# Mean nearest-neighbour distance and minimum optical phonon frequency computed for crystals that contain boron

This section treats 14 crystals that contain boron. The table gives their mean nearest-neighbour distance and minimum optical phonon frequency, each computed with PET-OMat-S+D3(BJ) in UPET 0.3.1.

| crystal | structure | mean nearest-neighbour distance (Å) | min. optical phonon at Γ (cm⁻¹) |
|---|---|---|---|
| InB7N8 | Cmm2 | 1.4913 | −291 |
| GaBAsN | P-6m2 | 1.8996 | −160 |
| V3B3N8 | Pm | 1.6400 | −100 |
| B2PN | C2/m | 1.5596 | 53 |
| GaB5P3N3 | Amm2 | 1.6185 | −174 |
| InB5P3N3 | Amm2 | 1.6465 | −251 |
| AlB5As6 | Amm2 | 1.9814 | −151 |
| AlB5PN5 | Cm | 1.5210 | 43 |
| AlBPN | P-6m2 | 1.8236 | 47 |
| AlB5P3N3 | Amm2 | 1.6145 | −263 |
| AlB2PN2 | P-6m2 | 1.7266 | −538 |
| AlBAsN | Amm2 | 1.6711 | 197 |
| MgB2Br8 | P-3m1 | 2.0782 | −50 |
| B2PN | Amm2 | 1.5825 | −95 |

Across the table, the mean nearest-neighbour distance and the minimum optical phonon frequency vary without a recognizable pattern. We follow the usual convention and print imaginary phonon frequencies as negative values. Any such value tells us that the structure is unstable as it stands.